The table lists 13 crystals that contain cobalt together with their density of states near the Fermi level, formation energy and mean nearest-neighbour distance, as calculated with LDA in VASP 6.6.1.

\begin{tabular}{lrrrr}
\hline
crystal & structure & DOS within 0.2 eV of the Fermi level (states/eV per atom) & formation energy (eV/atom) & mean nearest-neighbour distance (Å) \\
\hline
CoNiRuSi6 & P3m1 & 0.34 & -0.483 & 2.3035 \\
Co3Cu3Sn2 & R3m & 0.88 & 0.174 & 2.4083 \\
Co2NiSn & F-43m & 1.58 & 0.022 & 2.5080 \\
CoNi3Si3Ge & Pm & 0.26 & -0.572 & 2.2548 \\
Co2Pt2Si3Ge & Pm & 0.24 & -0.672 & 2.3087 \\
CoNiSi4 & P4/mmm & 0.18 & -0.581 & 2.2896 \\
FeCoNi3Pt3 & P-4m2 & 1.38 & -0.065 & 2.5354 \\
Co3RuSi4 & R3 & 0.73 & -0.705 & 2.2943 \\
AlCoW & P3\_112 & 0.71 & -0.077 & 2.5639 \\
CoSb & NiAs type & 0.61 & -0.268 & 2.5342 \\
CoGeBi2O6 & R3 & 0.62 & -1.529 & 1.9995 \\
TiCo2Si2 & I4/mmm & 0.54 & -0.726 & 2.3005 \\
CoNi2O3 & Immm & 1.15 & -0.768 & 2.0145 \\
\hline
\end{tabular}

The mean nearest-neighbour distance ranges from 1.9995 Å for CoGeBi2O6 up to 2.5639 Å for AlCoW. As a rough rule here, the larger the mean nearest-neighbour distance, the higher the formation energy. A case that breaks the pattern is AlCoW next to Co3Cu3Sn2. Its mean nearest-neighbour distance is larger, 2.5639 Å compared with 2.4083 Å, and still its formation energy is lower, -0.077 eV/atom compared with 0.174 eV/atom.